Calculated transverse speed of sound, density, elastic constant C11 and elastic constant C13 for crystals of space group P4/mmm that contain oxygen

The table lists the transverse speed of sound, density, elastic constant C11 and elastic constant C13 of 7 crystals of space group P4/mmm that contain oxygen, calculated with MACE-MPA-0 in MACE 0.3.16.

| crystal | transverse speed of sound (km/s) | density (g/cm³) | C11 (GPa) | C13 (GPa) |
|---|---|---|---|---|
| WMoO6 | 4.5 | 5.44 | 518.8 | 41 |
| Ba3ZrSn2O9 | 3.5 | 6.56 | 254.0 | 79 |
| SrTiAl2O6 | 4.7 | 4.68 | 326.1 | 97 |
| SrHfAl2O6 | 4.0 | 6.71 | 298.9 | 104 |
| La2ScTiO6 | 3.8 | 6.02 | 290.0 | 110 |
| YTiAl2O6 | 4.7 | 4.79 | 389.8 | 118 |
| FeNiO2 | 3.4 | 5.94 | 291.4 | 160 |

SrHfAl2O6 has the highest density in the table, 6.71 g/cm³, and SrTiAl2O6 has the lowest density, 4.68 g/cm³. Compared pair by pair, the crystal whose density is higher usually has the lower transverse speed of sound. SrHfAl2O6 and FeNiO2 run counter to this tendency. The density of SrHfAl2O6 (6.71 g/cm³) exceeds that of FeNiO2 (5.94 g/cm³), whereas the transverse speed of sound of SrHfAl2O6 (4.0 km/s) is higher than that of FeNiO2 (3.4 km/s). The mean density is 5.16 g/cm³ among the 3 crystals that contain titanium and 6.16 g/cm³ among the rest.